Below are the transverse speed of sound, bulk modulus, elastic constant C11 and elastic constant C13 of 8 crystals of space group P4_2/mmc. They were calculated with PET-OMat-S. The program was UPET.

```
crystal,transverse speed of sound (km/s),bulk modulus (GPa),C11 (GPa),C13 (GPa)
SnSe,1.163,32,36,29
PdSe,1.351,74,98,89
PdS,1.861,95,127,103
PtSe,1.607,104,142,100
NiS,2.200,109,166,102
PtS,1.849,112,169,105
CuO,2.007,150,207,129
PdO,2.245,158,213,140
```

Crystals with a higher elastic constant C11 mostly have a higher transverse speed of sound as well. PtSe and PdS form an exception. PtSe has the higher elastic constant C11 of the two, with 142 GPa against 127 GPa. Its transverse speed of sound, however, is lower, with 1.607 km/s against 1.861 km/s.